Calculations with PBE in the unnamed plane-wave code gave maximum zone-centre phonon frequency without LO shift and static permittivity for 15 crystals that contain nitrogen, as tabulated below.

```
crystal      structure  max. phonon at Γ, no LO shift (cm⁻¹)  static relative permittivity
Si2GeN4           Imma                                   882                          14.6
ZnSiN2          Pna2_1                                   907                          10.2
Si2GeN4          I-42d                                   905                          10.2
Sc3InN4           Pmm2                                   587                          27.2
Ge3N4             P31c                                   851                          10.1
Y2Sc3InN6         C2/m                                   581                          62.3
Al2BN3            P3m1                                  1065                          11.1
YGa2N3            P3m1                                   675                          13.6
BN         zinc blende                                  1026                           7.0
Si9Ge3N16           P1                                   993                           8.6
ScAlGa2N4        P-42m                                   679                          11.3
NaGe2N3         Cmc2_1                                   866                          10.0
Y2ScGaN4          R-3m                                   589                          64.7
MgGeN2          Pna2_1                                   747                           9.5
Hf2GeN4          I-42d                                   764                          30.6
```

The highest maximum zone-centre phonon frequency without LO shift in the table belongs to Al2BN3 at 1065 cm⁻¹, the lowest to Y2Sc3InN6 at 581 cm⁻¹. Crystals with a higher maximum zone-centre phonon frequency without LO shift mostly have a lower static permittivity. An exception: Al2BN3 has a maximum zone-centre phonon frequency without LO shift of 1065 cm⁻¹ against 747 cm⁻¹ for MgGeN2, so the higher value, but a static permittivity of 11.1 against 9.5, which is higher.